Computed electron affinity, ionisation energy and band gap of films that contain aluminium

Calculations with AM05, performed in SIESTA, yield the electron affinity, ionisation energy and band gap of the 11 films that contain aluminium listed below. The structures used here are those obtained earlier by relaxation with PBE.

```
crystal,crystal structure,film,electron affinity (eV),ionisation energy (eV),band gap (eV)
Al2O3(0001),R-3c,8.7 Å,1.73,6.57,4.83
NaAlO2(010),Pna2_1,10.6 Å,2.44,5.52,3.08
Sc2AlIn2N5(010),Imm2,6.8 Å,2.74,3.96,1.21
Al2In3P5(11-20),R3m,4.1 Å,3.50,5.57,2.08
Al2GaInN4(11-20),P3m1,4.9 Å,4.11,5.16,1.04
Al2BiAs(11-20),P3m1,6.4 Å,4.19,4.50,0.31
AlAuO2(11-20),P6_3/mmc,5.9 Å,4.26,5.46,1.20
Al4SbAs2P(11-20),R3m,10.2 Å,4.34,4.82,0.47
Al2InSb3(11-20),P3m1,6.7 Å,4.48,4.67,0.19
AlH3(11-20),R-3c,9.0 Å,4.64,6.35,1.71
Al3AsP2(11-20),P3m1,5.9 Å,4.97,5.25,0.28
```

A larger band gap goes, as a rule, with a smaller electron affinity. The tendency does not hold for AlH3(11-20) and Al2BiAs(11-20). With a band gap of 1.71 eV, AlH3(11-20) exceeds Al2BiAs(11-20) (0.31 eV), but the electron affinity of AlH3(11-20), 4.64 eV, is larger than that of Al2BiAs(11-20), 4.19 eV. The largest band gap in the table belongs to Al2O3(0001), with 4.83 eV, and the smallest to Al2InSb3(11-20), with 0.19 eV. A mean band gap of 3.04 eV is found for the 3 crystals that contain oxygen, and one of 0.91 eV for the rest.